Calculated ionisation energy, electron affinity and minimum direct gap of films with (11-20) faces

The following table contains the calculated ionisation energy, electron affinity and minimum direct gap for 8 films with (11-20) faces. All values were obtained with PW91 in VASP. These calculations were performed on structures previously relaxed with PBE.

| crystal | crystal structure | film | ionisation energy (eV) | electron affinity (eV) | minimum direct gap (eV) |
|---|---|---|---|---|---|
| ZnCdO2(11-20) | R3m | 6.9 Å | 5.799 | 4.88 | 0.9 |
| LiAlO2(11-20) | R-3m | 12.7 Å | 5.902 | 2.33 | 3.6 |
| Si2Sn(11-20) | P3m1 | 8.3 Å, H-capped | 4.733 | 3.51 | 1.2 |
| CaCd2As2(11-20) | P-3m1 | 8.9 Å | 4.311 | 3.91 | 0.4 |
| Hg2PBr(11-20) | R3m | 8.7 Å | 5.510 | 4.14 | 1.4 |
| ZnCdTe2(11-20) | R3m | 6.8 Å | 5.325 | 3.74 | 1.6 |
| GaInSbAs(11-20) | R3m | 6.6 Å | 4.812 | 4.47 | 0.5 |
| Li2TaSbO6(11-20) | R-3 | 5.2 Å | 6.694 | 4.19 | 2.5 |

The minimum direct gap was largest for LiAlO2(11-20) (3.6 eV) and smallest for CaCd2As2(11-20) (0.4 eV). In most cases, a higher ionisation energy was accompanied by a larger minimum direct gap.

Compared with ZnCdTe2(11-20), ZnCdO2(11-20) had a higher ionisation energy (5.799 eV against 5.325 eV) but a smaller minimum direct gap (0.9 eV against 1.6 eV), contrary to the trend. The 3 crystals that contain oxygen had a mean minimum direct gap of 2.3 eV, compared with 1.0 eV for the remainder.